**Table of maximum zone-centre phonon frequency without LO shift and mean nearest-neighbour distance for crystals that contain scandium**

The table lists the maximum zone-centre phonon frequency without LO shift and mean nearest-neighbour distance of 16 crystals that contain scandium, calculated with MACE-MPA-0 in MACE.

| crystal | max. phonon at Γ, no LO shift (cm⁻¹) | mean nearest-neighbour distance (Å) |
|---|---|---|
| ScV (CsCl type) | 175.82 | 2.94 |
| YScAs2 (P4/mmm) | 221.97 | 2.84 |
| ScNbSn4 (I422) | 240.53 | 2.97 |
| Sc2GeS4 (I-4m2) | 282.85 | 2.57 |
| Lu2ScGaS6 (P-6m2) | 365.83 | 2.51 |
| ScIr6AsP3 (P-6) | 455.07 | 2.33 |
| Sc3AlIn3N7 (Cm) | 568.80 | 2.21 |
| Sc2InN3 (P4/mmm) | 580.60 | 2.26 |
| YSc3Al2N6 (C2/m) | 607.12 | 2.12 |
| ScFeBi2O6 (Cm) | 614.17 | 2.02 |
| YSc2N3 (P-3m1) | 626.32 | 2.31 |
| LuSc2BiO6 (R32) | 651.47 | 2.13 |
| Sc3Al3Ga2N8 (Cm) | 667.30 | 2.05 |
| ScIn2BN4 (Cm) | 872.96 | 1.85 |
| CaSc2Si2O8 (P-3c1) | 1058.40 | 1.75 |
| YSc3B2N6 (Cm) | 1713.02 | 1.69 |

A higher maximum zone-centre phonon frequency without LO shift generally goes with a smaller mean nearest-neighbour distance. An exception is YSc2N3. With a higher maximum zone-centre phonon frequency without LO shift than Sc3AlIn3N7 (626.32 cm⁻¹ and 568.80 cm⁻¹), it has the larger mean nearest-neighbour distance (2.31 Å and 2.21 Å).